## Point defects in crystals that contain carbon: defect formation energy and density of states near the Fermi level

Each row of the table is one of 10 point defects in crystals that contain carbon, and the columns give its defect formation energy and density of states near the Fermi level. The numbers were calculated in VASP 6.6.1 with PBEsol.

```
crystal    crystal structure                                             defect  defect formation energy (eV)  DOS within 0.4 eV of the Fermi level (states/eV per atom)
Hf2CN                 P4/mmm                  N-on-C antisite, cell of 32 atoms                        -1.766                                                      0.231
La2C2IBr                   –          Br-on-I antisite, sheet, cell of 24 atoms                        -0.538                                                      0.273
Nb2C                    Pnma                   B interstitial, cell of 25 atoms                        -0.455                                                      0.406
Si2GeC                P6_3mc                 Si-on-C antisite, cell of 32 atoms                        -0.299                                                      0.187
ZrHf2C3                P-3m1                Zr-on-Hf antisite, cell of 24 atoms                         0.215                                                      0.148
TaNbSi2C4               P3m1  Nb-on-Si antisite (site 1 of 2), cell of 32 atoms                         0.460                                                      0.361
TaWC                    P3m1                 W-on-Ta antisite, cell of 27 atoms                         1.030                                                      0.365
Si3C                    P3m1         Si vacancy (next to 3 C), cell of 35 atoms                         1.549                                                      0.143
Zr3MoC4                 R-3m  Mo-on-Zr antisite (site 1 of 2), cell of 32 atoms                         1.945                                                      0.291
TaMoCN                  P3m1                   N interstitial, cell of 33 atoms                         3.682                                                      0.326
```

We see no clear connection between the density of states near the Fermi level and the defect formation energy of these crystals.

The defects are neutral. Their energies are given for atoms exchanged with the pure elements.